Listed here are 6 crystals of two elements with their mean nearest-neighbour distance, formation energy and maximum zone-centre phonon frequency without LO shift. All values were calculated with AM05 in Quantum ESPRESSO.

| crystal | mean nearest-neighbour distance (Å) | formation energy (eV/atom) | max. phonon at Γ, no LO shift (cm⁻¹) |
|---|---|---|---|
| LaSc2 (cubic Laves) | 3.326 | 0.290 | 168 |
| Ir3Si (Cu3Au type) | 2.675 | −0.204 | 219 |
| Ir2Sb (antifluorite) | 2.592 | 0.228 | 229 |
| InN (rock salt) | 2.327 | 0.224 | 270 |
| HfN (rock salt) | 2.250 | −1.838 | 500 |
| Ti2N (CdI2 type) | 2.070 | −1.366 | 594 |

On the whole, the maximum zone-centre phonon frequency without LO shift runs against the formation energy, with a higher formation energy usually accompanied by a lower maximum zone-centre phonon frequency without LO shift. For Ir2Sb and Ir3Si, the tendency is reversed. Although Ir2Sb has the higher formation energy (0.228 eV/atom against −0.204 eV/atom), its maximum zone-centre phonon frequency without LO shift of 229 cm⁻¹ is higher than that of Ir3Si, 219 cm⁻¹. For formation energy, the extremes are LaSc2 with 0.290 eV/atom and HfN with −1.838 eV/atom.